Calculated band gap on the k-point mesh, volume per atom and net spin moment per atom of crystals that contain fluorine

Calculations with PBE+U in VASP gave the band gap on the k-point mesh, volume per atom and net spin moment per atom of the 9 crystals that contain fluorine in this table. Zero stands for any gap under 0.1 eV.

| crystal | structure | gap on the k-point mesh (eV) | volume per atom (Å³) | net moment per atom (μB) |
|---|---|---|---|---|
| CsMnCoF6 | Imma | 0.94 | 16.5 | 0.778 |
| KCrFeF6 | Imma | 2.31 | 16.0 | 0.000 |
| BaLiVF6 | P-31c | 2.61 | 15.6 | 0.222 |
| Cs2MgNiF6 | P4/mmm | 5.11 | 15.3 | 0.000 |
| BaMnOF4 | Fdd2 | 1.51 | 14.7 | 0.429 |
| LaCoF6 | P4_2/mcm | 2.00 | 13.7 | 0.500 |
| Mn2Zn2OF6 | Fd-3m | 1.29 | 12.5 | 0.000 |
| KNi4O5F | Cmmm | 0.00 | 11.6 | 0.455 |
| Mn3O4F2 | Pnnm | 0.00 | 11.1 | 1.222 |

Split the table: 4 crystals contain manganese, with a mean net spin moment per atom of 0.607 μB. The others average 0.235 μB. Where the band gap on the k-point mesh is larger, the net spin moment per atom tends to be smaller. Compare BaLiVF6 and Mn2Zn2OF6: BaLiVF6 has the larger band gap on the k-point mesh (2.61 eV, 1.29 eV), but the larger net spin moment per atom (0.222 μB, 0.000 μB). Such calculations leave open whether every crystal here can be made. Some exist only on paper.